Calculated minimum direct gap, electron affinity and ionisation energy for films with (001) faces

The table lists the minimum direct gap, electron affinity and ionisation energy of 10 films with (001) faces. All values were calculated with PBEsol in VASP 6.6.1.

| crystal | crystal structure | film | minimum direct gap (eV) | electron affinity (eV) | ionisation energy (eV) |
|---|---|---|---|---|---|
| Ta2ZnO6(001) | P4_2/mnm | 9.2 Å | 2.9 | 4.952 | 7.78 |
| PtP2(001) | Pa-3 | 5.7 Å | 0.5 | 4.931 | 5.43 |
| NbGaO4(001) | P2/c | 12.4 Å | 2.6 | 4.253 | 6.88 |
| Li4HN(001) | I4_1/a | 4.9 Å | 1.2 | 1.422 | 2.58 |
| Cu2S(001) | P4_32_12 | 5.2 Å | 1.7 | 3.550 | 4.67 |
| MgInBr3(001) | Pnma | 7.6 Å | 3.3 | 2.955 | 6.05 |
| PbI2(001) | rutile | 9.5 Å | 2.2 | 3.867 | 6.01 |
| Si(001) | C2/m | 7.9 Å, H-capped | 1.2 | 4.016 | 4.97 |
| Sn(001) | diamond | 13.1 Å, H-capped | 0.3 | 4.354 | 4.64 |
| AlGaInN3(001) | P2_1 | 4.9 Å | 1.3 | 4.586 | 5.90 |

The ionisation energy is highest for Ta2ZnO6(001), 7.78 eV, and lowest for Li4HN(001), 2.58 eV. As a rule, the ionisation energy is higher where the minimum direct gap is larger. The rule is not strict. Compare Cu2S(001) and PtP2(001). The minimum direct gap of Cu2S(001) is larger: 1.7 eV against 0.5 eV. But its ionisation energy is lower: 4.67 eV against 5.43 eV.